Calculations with r2SCAN+D3(BJ) in the unnamed plane-wave code give the maximum atomic spin moment and gap between filled and empty levels of 10 point defects in crystals that contain selenium. The table collects the results. Each structure had first been relaxed with a different method, r2SCAN.

```
crystal	crystal structure	defect	max. spin moment of an atom (μB)	gap between filled and empty levels (eV)
MgSe	zinc blende	Mo-doped, cell of 54 atoms	2.9	0.000
GeSnSeS3	P1	Br-doped, cell of 36 atoms	0.2	0.627
Mg2ZnSe2S	I-4m2	20% As	0.3	0.711
VSeO4	P2_1/c	Se vacancy, cell of 47 atoms	0.7	0.175
Zn4SeS3	P-43m	In-doped, cell of 32 atoms	0.2	0.000
CdSe	wurtzite	C-doped, cell of 36 atoms	1.0	0.221
Zn4CdTe4Se	Imm2	Sb-doped, cell of 50 atoms	0.3	0.662
InCuSe2	I-42d	Ru-doped, cell of 32 atoms	0.9	0.000
Zn5Be2Se3S4	R3m	Zn interstitial, cell of 57 atoms	0.0	0.130
CaSeO4	I4_1/a	H-doped, cell of 24 atoms	0.4	1.636
```

In this table, the gap between filled and empty levels and the maximum atomic spin moment show no clear relation.